The rows hold 7 point defects in crystals that contain germanium. Their distance to the site's neighbours and change in volume per atom are calculated values, obtained with PBEsol in VASP.

```json
[
  {"crystal": "Zn4GeSnO8", "crystal structure": "F-43m", "defect": "Sb-doped, cell of 28 atoms", "mean distance to neighbours (Å)": 2.231, "change in volume (%)": 6.3},
  {"crystal": "Si4GeC3", "crystal structure": "P-4m2", "defect": "P-doped, cell of 32 atoms", "mean distance to neighbours (Å)": 2.220, "change in volume (%)": 3.6},
  {"crystal": "Si3Ge5", "crystal structure": "P-43m", "defect": "16.7% Ga", "mean distance to neighbours (Å)": 2.412, "change in volume (%)": 0.8},
  {"crystal": "Si2Ge2SnC", "crystal structure": "P3m1", "defect": "N-doped, cell of 24 atoms", "mean distance to neighbours (Å)": 1.820, "change in volume (%)": 0.4},
  {"crystal": "SiGe2Sn3", "crystal structure": "P3m1", "defect": "25% P", "mean distance to neighbours (Å)": 2.590, "change in volume (%)": -0.2},
  {"crystal": "KNaAl2Ge2", "crystal structure": "P4mm", "defect": "25% Si", "mean distance to neighbours (Å)": 2.564, "change in volume (%)": -0.5},
  {"crystal": "Tl2CdGeTe4", "crystal structure": "I-42m", "defect": "12.5% Pb", "mean distance to neighbours (Å)": 3.480, "change in volume (%)": -1.6}
]
```

Where the distance to the site's neighbours is larger, the change in volume per atom is mostly smaller. Compare Sb-doped Zn4GeSnO8 with N-doped Si2Ge2SnC. The distance to the site's neighbours is 2.231 Å for Sb-doped Zn4GeSnO8 and 1.820 Å for N-doped Si2Ge2SnC. The change in volume per atom is 6.3 % and 0.4 %. So Sb-doped Zn4GeSnO8 has the larger distance to the site's neighbours and yet the larger change in volume per atom. Tl2CdGeTe4 with 12.5% Pb has the largest distance to the site's neighbours in the table, 3.480 Å. N-doped Si2Ge2SnC has the smallest distance to the site's neighbours, 1.820 Å. Of the crystals, 4 contain silicon. Their mean distance to the site's neighbours is 2.260 Å, against 2.758 Å for the others.